The table below lists the ionisation energy, electron affinity, mean nearest-neighbour distance and minimum direct gap of 7 films with (110) faces, calculated with LDA in VASP.

```
crystal        crystal structure                    film  ionisation energy (eV)  electron affinity (eV)  mean nearest-neighbour distance (Å)  minimum direct gap (eV)
Pb5SeS4(110)              I4/mmm                  11.8 Å                     4.6                     3.7                                 2.77                     0.86
AgInTe2(110)               I-42d                   9.0 Å                     5.3                     4.2                                 2.69                     1.03
ZnTe(110)            zinc blende                  10.6 Å                     5.3                     3.6                                 2.57                     1.71
InAs(110)            zinc blende                   4.3 Å                     5.3                     3.8                                 2.56                     1.50
AlP(110)             zinc blende                   7.7 Å                     5.9                     4.6                                 2.32                     1.73
Al2Ga3N5(110)                  –  8 Å, Al at the surface                     5.6                     3.9                                 1.86                     2.02
TiO2(110)               I4_1/amd                   6.6 Å                     6.8                     4.6                                 1.83                     2.15
```

There is a tendency for the electron affinity to be larger where the ionisation energy is higher. This does not hold for ZnTe(110) and Pb5SeS4(110). The ionisation energy of ZnTe(110) is higher (5.3 eV against 4.6 eV), while its electron affinity is smaller (3.6 eV against 3.7 eV).